## Calculated longitudinal speed of sound, Poisson's ratio and minimum optical phonon frequency of crystals of space group C2

For 7 crystals of space group C2, we calculated the longitudinal speed of sound, Poisson's ratio and minimum optical phonon frequency with PET-MAD-S 1.6+D3(BJ) as implemented in UPET 0.3.1.

| crystal | longitudinal speed of sound (km/s) | Poisson's ratio | min. optical phonon at Γ (cm⁻¹) |
|---|---|---|---|
| Sc2In2Sb3F3 | 3.295 | 0.388 | 39 |
| Al2Ag2TeSe3 | 3.838 | 0.362 | 26 |
| Al2Cu2SeS3 | 5.629 | 0.328 | 64 |
| Sc2In2N3F3 | 6.028 | 0.310 | 113 |
| Ga3In2N5 | 6.524 | 0.290 | 140 |
| Ga3In2P5 | 5.410 | 0.264 | 90 |
| Ga3In2As5 | 4.417 | 0.263 | 73 |

On the whole, the longitudinal speed of sound and the minimum optical phonon frequency rise together, with a higher longitudinal speed of sound mostly matching a higher minimum optical phonon frequency. The tendency does not hold for Al2Ag2TeSe3 and Sc2In2Sb3F3. Although Al2Ag2TeSe3 has a higher longitudinal speed of sound, 3.838 km/s compared with 3.295 km/s, its minimum optical phonon frequency of 26 cm⁻¹ is lower than the 39 cm⁻¹ of Sc2In2Sb3F3. The longitudinal speed of sound decreases steadily along the series Ga3In2N5 6.524 km/s, Ga3In2P5 5.410 km/s, Ga3In2As5 4.417 km/s, in which a single element moves down its group. Ga3In2N5 shows the highest longitudinal speed of sound, 6.524 km/s. At the other end, Sc2In2Sb3F3 has the lowest longitudinal speed of sound, 3.295 km/s. Calculations such as these cannot show whether every crystal in the set can be made. Some are known only on paper.